**Tellurium vacancies: gap between filled and empty levels and maximum shift of a host atom**

The table lists gap between filled and empty levels and maximum shift of a host atom for 6 tellurium vacancies, calculated with rev-vdW-DF2 in VASP.

| crystal | crystal structure | defect | gap between filled and empty levels (eV) | max. shift of a host atom (Å) |
|---|---|---|---|---|
| Y2Ge2Te5 | P-3m1 | Te vacancy (next to 3 Ge and 3 Y), cell of 35 atoms | 0.7 | 0.60 |
| ScGe2SbTe5 | P3m1 | Te vacancy (next to 6 Ge), cell of 35 atoms | 0.3 | 0.18 |
| WMo3Te8 | P-6m2 | Te vacancy (site 2 of 4), cell of 35 atoms | 0.3 | 1.76 |
| SnBiSbTe4 | R3m | Te vacancy (next to 3 Sb), cell of 27 atoms | 0.2 | 0.14 |
| WMoTe4 | Pmma | Te vacancy (next to 2 Mo and 1 W), cell of 23 atoms | 0.2 | 0.15 |
| WMoTe3S | P3m1 | Te vacancy (site 3 of 3), cell of 23 atoms | 0.0 | 0.05 |

Gap between filled and empty levels and maximum shift of a host atom tend to rise together. The Te vacancy in Y2Ge2Te5 is an exception: its gap between filled and empty levels is larger than that of the Te vacancy in WMo3Te8 (0.7 eV against 0.3 eV), yet its maximum shift of a host atom is smaller (0.60 Å against 1.76 Å). Averaged over the 3 crystals that contain molybdenum, the gap between filled and empty levels is 0.2 eV. Over the others it is 0.4 eV.